**Computed elastic constant C12, shear modulus and Poisson's ratio for a set of crystals that contain sulfur**

Table 1 gives calculated values of elastic constant C12, shear modulus and Poisson's ratio for 13 crystals that contain sulfur. The calculations used LDA and were run in SIESTA.

| crystal | structure | C12 (GPa) | shear modulus (GPa) | Poisson's ratio |
|---|---|---|---|---|
| HfTiS4 | P-3m1 | 27.56 | 33 | 0.1967 |
| Ge3SeS2 | P-3m1 | 29.64 | 54 | 0.2079 |
| ReTeS | R3m | 34.47 | 25 | 0.3276 |
| WSeS | R3m | 50.48 | 49 | 0.1991 |
| HfSnS4 | P-3m1 | 31.96 | 27 | 0.2307 |
| BaAg2S2 | P-3m1 | 54.97 | 22 | 0.3675 |
| PtS2 | CdI2 type | 81.76 | 62 | 0.2084 |
| MgCu2SiS4 | I-42m | 81.57 | 29 | 0.3507 |
| Cd3SeS2 | P-3m1 | 60.17 | 38 | 0.3095 |
| NaCuS | P4/nmm | 33.46 | 35 | 0.2772 |
| WS2 | CdI2 type | 16.10 | 46 | 0.2191 |
| Cd5Se4S | R3m | 51.30 | 16 | 0.3816 |
| In4TeSeS2 | P3m1 | 26.36 | 19 | 0.2803 |

Crystals with a higher Poisson's ratio tend to have a lower shear modulus. A counterexample is found in PtS2 and HfTiS4. With 0.2084 against 0.1967, PtS2 has the higher Poisson's ratio. With 62 GPa against 33 GPa, its shear modulus is still higher than that of HfTiS4.